## Computed density and volume per atom for crystals of space group Cm that contain phosphorus

The following table contains calculated density and volume per atom for 14 crystals of space group Cm that contain phosphorus. The calculations were done with MACE-MPA-0+D3(BJ) in MACE 0.3.16. The mean atomic mass in the table is not a result of the calculations but follows directly from the chemical formula.

```
crystal        density (g/cm³)  mean atomic mass (u)  volume per atom (Å³)
Ga3In3Sb4AsP               5.5                  95.5                 28.93
In6SbAs2P3                 5.2                  87.8                 28.03
Zn3In3As2PTe3              5.5                  92.0                 27.98
Al4Sb2AsP                  3.8                  57.2                 24.69
Al2In3P5                   3.9                  55.3                 23.47
Ga6As5P                    5.1                  68.7                 22.38
Ga6SbAs2P3                 4.8                  65.2                 22.36
Al6SbAs2P3                 3.3                  43.9                 22.13
Al3Ga2As3P2                3.9                  50.7                 21.72
Ga2AsP                     4.7                  61.3                 21.63
Al3Ga2InP6                 3.4                  43.4                 21.12
SiGe5P6                    3.9                  48.1                 20.56
Ga8AsP7                    4.3                  53.1                 20.54
Mg2Be4P3N                  2.6                  19.2                 12.12
```

There is a general tendency for the mean atomic mass to be higher when the volume per atom is larger. This does not hold for Al6SbAs2P3 and Ga8AsP7. Although the volume per atom of Al6SbAs2P3 is larger (22.13 Å³ compared with 20.54 Å³), its mean atomic mass of 43.9 u is lower than the 53.1 u of Ga8AsP7. In this set, the volume per atom is largest for Ga3In3Sb4AsP and smallest for Mg2Be4P3N. I find a mean volume per atom of 25.91 Å³ for the 5 crystals that contain indium, and 20.90 Å³ for the rest. Replacing one element by the elements below it in the same group raises the volume per atom at every step, as the series Al6SbAs2P3 22.13 Å³, Ga6SbAs2P3 22.36 Å³, In6SbAs2P3 28.03 Å³ shows.